For 17 crystals that contain lutetium, the table gives density and mean nearest-neighbour distance. Everything in it was computed with PET-OMAD-S in UPET. The values for mean atomic mass follow from the formula alone and weren't calculated.

| crystal | density (g/cm³) | mean nearest-neighbour distance (Å) | mean atomic mass (u) |
|---|---|---|---|
| LuB6 (Pm-3m) | 5.903 | 1.8100 | 34.26 |
| LuYSi2O7 (C2) | 5.085 | 1.7419 | 39.28 |
| NaLuC4 (Cm) | 4.595 | 1.6693 | 41.00 |
| LaLuAl2O6 (P4/mmm) | 7.404 | 2.0098 | 46.38 |
| LuF3 (ReO3 type) | 4.833 | 2.1517 | 57.99 |
| LuF3 (P-3m1) | 6.896 | 2.2141 | 57.99 |
| LuAlCdC2 (P-4m2) | 7.153 | 2.3004 | 67.68 |
| Lu2CoRu5B4 (Cmmm) | 10.771 | 2.2571 | 79.79 |
| Lu2CuAgS4 (Pm) | 6.708 | 2.4020 | 81.20 |
| La4LuSc3Si4 (C2/m) | 5.490 | 2.9554 | 81.48 |
| CsLuScAsC (P4mm) | 4.881 | 2.5934 | 87.95 |
| Cs3LuBr3Cl3 (R3m) | 3.659 | 2.8817 | 91.98 |
| LuMg (CsCl type) | 6.730 | 3.1726 | 99.64 |
| Lu2SeS (P4/mmm) | 9.347 | 2.7346 | 115.24 |
| Lu4TeSeC2 (R3m) | 8.039 | 2.3682 | 116.31 |
| LuScAu2Sn2 (P-4m2) | 10.312 | 2.8042 | 141.88 |
| LuInPt (P-62m) | 13.206 | 2.8217 | 161.62 |

Of all the crystals listed, LuMg has the largest mean nearest-neighbour distance and NaLuC4 the smallest mean nearest-neighbour distance: 3.1726 Å and 1.6693 Å, respectively. Broadly, the crystals with a higher mean atomic mass are the ones with a larger mean nearest-neighbour distance, though there are exceptions. Lu4TeSeC2 doesn't fit that tendency. Its mean atomic mass is higher than that of La4LuSc3Si4 (116.31 u against 81.48 u), yet its mean nearest-neighbour distance is smaller (2.3682 Å against 2.9554 Å).